Below are 7 point defects in crystals that contain niobium with their change in volume per atom and distance to the site's neighbours. All values were calculated with PET-OMat-S using UPET 0.3.1.

```
crystal,crystal structure,defect,change in volume (%),mean distance to neighbours (Å)
Nb2Ag2N3F3,C2,25% Co,-0.28,2.2045
NbMoN2,P3m1,25% Se,14.94,2.7062
LaNbO4,I4_1/a,"Re-doped, cell of 48 atoms",0.15,1.8292
Ta2NbN3,P3,"Bi-doped, cell of 36 atoms",1.76,2.2875
Li2NbBiO6,R-3,16.7% P,35.35,2.4128
NbSi2,P6_422,"Zr-doped, cell of 27 atoms",1.26,2.7660
Hf2Ti2NbN5,R3m,25% Zr,0.30,2.2640
```

Of all the entries, Li2NbBiO6 with 16.7% P has the largest change in volume per atom, at 35.35 %. The smallest change in volume per atom, −0.28 %, is found for Nb2Ag2N3F3 with 25% Co. On the whole, the distance to the site's neighbours rises with the change in volume per atom. For Li2NbBiO6 with 16.7% P and Zr-doped NbSi2 the order is different: Li2NbBiO6 with 16.7% P has the larger change in volume per atom (35.35 % versus 1.26 %), while its distance to the site's neighbours (2.4128 Å) is smaller than that of Zr-doped NbSi2 (2.7660 Å).